This table collects calculated Young's modulus and lattice thermal conductivity at 300 K for 8 crystals of space group P3m1, obtained with PET-OMAD-S in UPET.

| crystal | Young's modulus (GPa) | lattice thermal conductivity at 300 K (W/(m K)) |
|---|---|---|
| MgZn2O3 | 112.80 | 33 |
| InBSbP | 107.11 | 25 |
| Al6Sb2AsP3 | 83.74 | 20 |
| Zn3CdSeS3 | 70.56 | 10 |
| Al2GaSb3 | 69.86 | 33 |
| In6Sb2AsP3 | 59.27 | 6 |
| AlIn3Sb4 | 53.93 | 7 |
| MgCd2Te3 | 32.19 | 5 |

The Young's modulus ranges from 32.19 GPa for MgCd2Te3 to 112.80 GPa for MgZn2O3. Most crystals with a higher Young's modulus also show a higher lattice thermal conductivity at 300 K. An exception appears when Al6Sb2AsP3 is compared with Al2GaSb3. With a Young's modulus of 83.74 GPa against 69.86 GPa, Al6Sb2AsP3 has the higher Young's modulus, while its lattice thermal conductivity at 300 K (20 W/(m K)) is lower than that of Al2GaSb3 (33 W/(m K)). A similar Young's modulus does not imply a similar lattice thermal conductivity at 300 K: Zn3CdSeS3 and Al2GaSb3 have Young's moduli of 70.56 GPa and 69.86 GPa but lattice thermal conductivities at 300 K of 10 W/(m K) and 33 W/(m K).